For 7 crystals that contain phosphorus, we compute the mean nearest-neighbour distance and density with PBE, using CP2K, and collect the results in the table below. The column for mean atomic mass needs no calculation, since the formula alone determines it.

```
crystal            mean nearest-neighbour distance (Å)  density (g/cm³)  mean atomic mass (u)
Ga4AsP3 (Cm)                                      2.40             4.27                    56
Al4Sb3P (Pmm2)                                    2.55             3.79                    63
KNaPbP2 (P-4m2)                                   2.89             3.33                    66
TaNb2MoP4 (P-6m2)                                 2.52             7.75                    73
Ga2In4As5P (Cm)                                   2.57             5.09                    84
HfP (rock salt)                                   2.62             9.72                   105
ScIr6AsP3 (P-6)                                   2.34            13.56                   124
```

Most crystals follow one pattern here: the higher the density, the higher the mean atomic mass. Compared with KNaPbP2, Ga4AsP3 goes against the trend. It has a higher density, 4.27 g/cm³ instead of 3.33 g/cm³, and still its mean atomic mass of 56 u is lower than the 66 u of KNaPbP2. Although its atoms are heavier, KNaPbP2 is less dense than Ga4AsP3 because each atom occupies more space (33.057 Å³ compared with 21.696 Å³). Density equals mean atomic mass over volume per atom, so this difference decides the result. The density ranges from 3.33 g/cm³ for KNaPbP2 up to 13.56 g/cm³ for ScIr6AsP3.